# Values of maximum atomic spin moment and formation energy in crystals of space group Ibam

This table covers 17 crystals of space group Ibam. Their maximum atomic spin moment and formation energy were obtained from calculations with PBE in VASP 6.6.1.

| crystal | max. spin moment of an atom (μB) | formation energy (eV/atom) |
|---|---|---|
| Mn2Fe3Si3 | 2.1 | −0.36 |
| Lu2FeB4 | 1.5 | 0.01 |
| Ta2V3Si3 | 0.0 | −0.57 |
| K3MnAs2 | 3.6 | −0.33 |
| V2CrFe2Si3 | 1.6 | −0.41 |
| Lu2Fe2CoSi5 | 0.0 | −0.70 |
| Nb2Cr4Si5 | 0.3 | −0.47 |
| Ti3Ni2Pt3 | 0.0 | −0.76 |
| TiFe2Pt3Rh2 | 2.9 | −0.39 |
| Zr2Cr4Si5 | 0.0 | −0.55 |
| Na3MnP2 | 2.7 | −0.38 |
| Lu2Ni3Ge5 | 0.0 | −0.57 |
| Ti2Cr4Si5 | 0.0 | −0.56 |
| Hf2Cr4Si5 | 0.0 | −0.54 |
| Mn3Pt3Ir2 | 3.2 | −0.23 |
| Y2MnB2C2 | 2.6 | −0.10 |
| V4Mn2Si5 | 2.8 | −0.39 |

- Of the entries, 6 contain manganese. Their maximum atomic spin moment averages 2.8 μB, against 0.6 μB for the others.
- Crystals with a larger maximum atomic spin moment generally have a higher formation energy as well.
- One departure from the trend concerns TiFe2Pt3Rh2 and Lu2FeB4. The maximum atomic spin moment is 2.9 μB for TiFe2Pt3Rh2 and 1.5 μB for Lu2FeB4, while the formation energy is −0.39 eV/atom and 0.01 eV/atom respectively, so the formation energy of TiFe2Pt3Rh2 is lower.